Calculated mean nearest-neighbour distance and density of crystals of space group P4_32_12

For 9 crystals of space group P4_32_12, the mean nearest-neighbour distance and density were computed with PBE in Quantum ESPRESSO, and the results appear in the table.

```
crystal  mean nearest-neighbour distance (Å)  density (g/cm³)
Sn                                     2.912              6.2
Ge                                     2.518              5.6
Si                                     2.377              2.5
TeO2                                   1.921              5.6
GeO2                                   1.766              3.7
SiO2                                   1.626              2.2
C                                      1.572              3.5
SO2                                    1.454              1.4
CO2                                    1.378              3.1
```

Where the mean nearest-neighbour distance was larger, the density was usually higher too. One exception was Si compared with GeO2. Its mean nearest-neighbour distance was larger, at 2.377 Å versus 1.766 Å, but its density, at 2.5 g/cm³, was lower than the 3.7 g/cm³ of GeO2. Where only one element changed, moving down its group, the mean nearest-neighbour distance went up steadily: CO2 1.378 Å, SiO2 1.626 Å, GeO2 1.766 Å.